# Calculated ionisation energy, surface energy, mean nearest-neighbour distance and minimum direct gap of films with (010) faces

So far, 7 films with (010) faces have been calculated with PBEsol in the unnamed code, and their ionisation energy, surface energy, mean nearest-neighbour distance and minimum direct gap are listed in the table.

| crystal | crystal structure | film | ionisation energy (eV) | surface energy (J/m²) | mean nearest-neighbour distance (Å) | minimum direct gap (eV) |
|---|---|---|---|---|---|---|
| TaAlO4(010) | Pbcn | 16.9 Å | 7.08 | 1.4 | 1.854 | 3.3 |
| AlGaInP3(010) | Imm2 | 4.0 Å | 5.53 | 0.7 | 2.327 | 1.7 |
| MgHgS2(010) | Cm | 6.2 Å | 5.92 | 0.5 | 2.420 | 1.9 |
| Sr2ZnBiP(010) | P2_1/m | 4.5 Å | 3.96 | 0.7 | 2.543 | 1.2 |
| InBiS2(010) | P2_1/m | 11.1 Å | 5.08 | 0.3 | 2.575 | 0.5 |
| Ag2SnTe2Se(010) | Cmc2_1 | 6.7 Å | 5.21 | 0.2 | 2.642 | 0.9 |
| SrSnS2(010) | P2_1/c | 11.7 Å | 3.82 | 0.3 | 2.686 | 1.5 |

Crystals with a larger mean nearest-neighbour distance mostly have a smaller minimum direct gap, though not in every case. The trend does not hold for SrSnS2(010) and InBiS2(010). Although SrSnS2(010) has the larger mean nearest-neighbour distance (2.686 Å against 2.575 Å), its minimum direct gap is larger: 1.5 eV against 0.5 eV.